## Table of band gaps for crystals of space group C2/m

For 12 crystals of space group C2/m, the table gives the band gaps as calculated with GLLB-SC using GPAW. All structures come from an earlier relaxation with PBE+D3(BJ). The mean atomic mass is not a calculated result but follows from the formula.

```
crystal,band gap (eV),mean atomic mass (u)
BiSbTe3,0.34,143
WMoTe4,1.05,132
W2TeSe3,1.16,122
W2Se3S,1.27,106
WMoSe4,1.26,99
SbBr3,3.53,90
Hf2TiS6,0.96,66
Zr2HfS6,1.66,61
MgCdCl4,6.39,46
TeO3,4.14,44
Mg2CdCl6,6.75,42
MgCdS10,1.63,38
```

As a rule, the mean atomic mass is lower where the band gap is larger, with some exceptions. W2Se3S has a larger band gap than Hf2TiS6 (1.27 eV against 0.96 eV). Its mean atomic mass, at 106 u, is nevertheless higher than the 66 u of Hf2TiS6. The band gap ranges from 0.34 eV for BiSbTe3 to 6.75 eV for Mg2CdCl6.